Calculated maximum shift of a host atom and density of states near the Fermi level for point defects in crystals that contain magnesium

Below are 11 point defects in crystals that contain magnesium with their maximum shift of a host atom and density of states near the Fermi level, all computed at the PBE level using VASP 6.6.1.

| crystal | crystal structure | defect | max. shift of a host atom (Å) | DOS within 0.4 eV of the Fermi level (states/eV per atom) |
|---|---|---|---|---|
| Mg3Cd | P6_3/mmc | Mg-on-Cd antisite, cell of 24 atoms | 0.0 | 0.344 |
| MgCuSn | half-Heusler | B interstitial, cell of 25 atoms | 0.2 | 0.324 |
| MgHg2 | I4/mmm | Hg vacancy, cell of 26 atoms | 0.6 | 0.354 |
| Mg6HgSn | P4/mmm | Hg-on-Sn antisite, cell of 32 atoms | 0.0 | 0.395 |
| MgCd | P3m1 | Cd vacancy (site 3 of 3), cell of 23 atoms | 0.1 | 0.403 |
| LiMg3Ag4 | Im-3m | Mg vacancy, cell of 31 atoms | 0.1 | 0.305 |
| MgAlAg2 | Heusler | Ag-on-Mg antisite, cell of 32 atoms | 0.0 | 0.233 |
| MgAgSb | P4/nmm | Mg-on-Ag antisite, cell of 24 atoms | 0.2 | 0.283 |
| BaMg4Si3 | P4/mmm | Mg interstitial, cell of 33 atoms | 0.1 | 0.224 |
| Mg5Ge | R32 | Mg vacancy (next to 2 Ge and 10 Mg), cell of 23 atoms | 0.1 | 0.443 |
| Mg2Ni3P | R-3m | P-on-Mg antisite, cell of 24 atoms | 0.3 | 0.508 |

Of all entries, the P-on-Mg antisite in Mg2Ni3P has the highest density of states near the Fermi level, at 0.508 states/eV per atom, and the Mg interstitial in BaMg4Si3 the lowest, at 0.224 states/eV per atom. Within this set, maximum shift of a host atom and density of states near the Fermi level appear unrelated. Taken as a group, the 3 crystals that contain silver have a mean density of states near the Fermi level of 0.274 states/eV per atom, while the others have one of 0.374 states/eV per atom.